Transverse speed of sound and formation energy computed for crystals that contain sulfur

The table lists transverse speed of sound and formation energy for 9 crystals that contain sulfur, calculated with MACE-MPA-0 in MACE.

| crystal | transverse speed of sound (km/s) | formation energy (eV/atom) |
|---|---|---|
| Ca2MgS3 (Immm) | 3.94 | -1.88 |
| SrMgS2 (R-3m) | 3.18 | -1.72 |
| Mg2Cd2TeS3 (P3m1) | 1.94 | -0.94 |
| Zr6FeTeS (P-6) | 2.67 | -0.64 |
| Zn2Pb3SeS4 (R3m) | 1.73 | -0.56 |
| Cd4Te2SeS (Pm) | 1.61 | -0.55 |
| Cu2SO (P-4m2) | 1.61 | -0.38 |
| CdSnTeS (R3m) | 1.11 | -0.37 |
| VGeS4 (I4_1md) | 2.67 | -0.37 |

A higher transverse speed of sound tends to go with a lower formation energy, with some exceptions. VGeS4 is an exception: its transverse speed of sound is higher than that of Zn2Pb3SeS4 (2.67 km/s against 1.73 km/s), yet its formation energy is higher (-0.37 eV/atom against -0.56 eV/atom). Mean transverse speed of sound: 3.02 km/s for the 3 crystals that contain magnesium, 1.90 km/s for the rest.

Calculations of this kind cannot tell whether each crystal can be made, and some of them exist only on paper.